Below are the Grüneisen parameter and elastic constant C11 of 10 crystals that contain beryllium. All values come from calculations with PBEsol in Quantum ESPRESSO 7.5.

```
crystal      structure  Grüneisen parameter at 300 K  C11 (GPa)
BeAu         CsCl type                           2.7        220
Be5Co            F-43m                           1.4        330
BeSO4              I-4                           0.5         81
BeNi         CsCl type                           1.6        272
LiBeAs          P4/nmm                           1.3        159
BeCl2           P3_121                           0.9         31
Be5Pt            F-43m                           1.6        412
ZnBeCdTe3         P3m1                           0.7         78
BeS        zinc blende                           0.8        160
LiBeSb          P4/nmm                           1.4        123
```

The elastic constant C11 and the Grüneisen parameter tend to rise together: crystals with a higher elastic constant C11 mostly show a larger Grüneisen parameter. Compare Be5Co and BeAu. Although the elastic constant C11 of Be5Co is higher (330 GPa against 220 GPa), its Grüneisen parameter (1.4) is smaller than the 2.7 of BeAu. Another exception is BeSO4 compared with BeCl2. Although the elastic constant C11 of BeSO4 is higher (81 GPa versus 31 GPa), its Grüneisen parameter (0.5) is smaller than that of BeCl2 (0.9). The Grüneisen parameter ranges from 0.5 for BeSO4 to 2.7 for BeAu.